Lattice parameter a and lattice parameter b for a set of crystals of space group Imma that contain zinc

For 6 crystals of space group Imma that contain zinc, the table shows the lattice parameter a and lattice parameter b. These were obtained from PET-MAD-S 1.6 calculations in UPET. The mean atomic mass follows directly from the formula. No calculation is needed for it.

<table>
<tr><th>crystal</th><th>a (Å)</th><th>b (Å)</th><th>mean atomic mass (u)</th></tr>
<tr><td>ZnCdSnO4</td><td>6.17</td><td>6.3964</td><td>51.50</td></tr>
<tr><td>MgZnCu</td><td>5.00</td><td>5.0345</td><td>51.08</td></tr>
<tr><td>ZnCuAu</td><td>4.77</td><td>5.5268</td><td>108.63</td></tr>
<tr><td>LaZn2</td><td>4.62</td><td>7.6902</td><td>89.89</td></tr>
<tr><td>BaZn2</td><td>4.54</td><td>7.7705</td><td>89.36</td></tr>
<tr><td>CaZn2</td><td>4.54</td><td>7.3289</td><td>56.95</td></tr>
</table>

At the top of the range in lattice parameter b stands BaZn2, with 7.7705 Å. At the bottom stands MgZnCu, with 5.0345 Å. Crystals with a larger lattice parameter a mostly have a smaller lattice parameter b. There are exceptions. ZnCdSnO4 does not fit the pattern when set beside MgZnCu. Its lattice parameter a is larger (6.17 Å against 5.00 Å). Its lattice parameter b is larger (6.3964 Å against 5.0345 Å).